Below are the bulk modulus, Debye temperature and longitudinal speed of sound of 8 crystals that contain gallium. All values come from calculations with PBEsol in the unnamed code.

| crystal | structure | bulk modulus (GPa) | elastic Debye temperature (K) | longitudinal speed of sound (km/s) |
|---|---|---|---|---|
| Sr2CaGa3Ge3H3 | R3 | 53.53 | 367.05 | 4.7 |
| Al2Ga3Sb4As | Imm2 | 55.34 | 276.94 | 4.4 |
| Ga4BSb2As3 | R3m | 68.57 | 316.75 | 4.7 |
| Ga2Cu2Se3S | C2 | 74.73 | 298.32 | 4.7 |
| Al2GaB3As6 | P3m1 | 90.70 | 440.35 | 6.0 |
| Ga4C3 | R-3m | 147.67 | 585.15 | 6.8 |
| Sc4Ga2Ge3O15 | Cc | 150.82 | 540.78 | 7.2 |
| Sc7Ga5Ge6O30 | P1 | 153.15 | 530.46 | 7.2 |

On average, the longitudinal speed of sound is 5.0 km/s for the 3 crystals that contain arsenic and 6.1 km/s for the rest. Crystals with a higher longitudinal speed of sound mostly have a higher bulk modulus as well. The tendency does not hold for Sr2CaGa3Ge3H3 and Al2Ga3Sb4As. Of the two, Sr2CaGa3Ge3H3 has the higher longitudinal speed of sound (4.7 km/s against 4.4 km/s), while its bulk modulus is lower: 53.53 GPa against 55.34 GPa.